### Crystals of space group Pnma compared by volume per atom, formation energy and density of states near the Fermi level

The table lists the volume per atom, formation energy and density of states near the Fermi level of 9 crystals of space group Pnma, all calculated with PBEsol in VASP.

```
crystal  volume per atom (Å³)  formation energy (eV/atom)  DOS within 0.2 eV of the Fermi level (states/eV per atom)
HfSi                    16.68                      −0.903                                                      0.216
ZrGe                    18.35                      −0.902                                                      0.230
ZrTe                    23.77                      −0.951                                                      0.394
WP                      14.30                      −0.461                                                      0.402
MoP                     14.17                      −0.669                                                      0.507
ZrGa                    18.79                      −0.683                                                      0.555
MnAs                    13.56                      −0.329                                                      0.557
CrP                     11.73                      −0.650                                                      0.822
TiCu                    13.94                      −0.041                                                      1.223
```

The formation energy and the density of states near the Fermi level mostly go up together in this table. WP and ZrGa break the tendency. The formation energy is higher for WP (−0.461 eV/atom, against −0.683 eV/atom), while the density of states near the Fermi level is lower for WP (0.402 states/eV per atom, against 0.555 states/eV per atom). We find the highest density of states near the Fermi level for TiCu, at 1.223 states/eV per atom, and the lowest density of states near the Fermi level for HfSi, at 0.216 states/eV per atom. We follow one element down its group in CrP 0.822 states/eV per atom, MoP 0.507 states/eV per atom, WP 0.402 states/eV per atom. The density of states near the Fermi level falls at every step.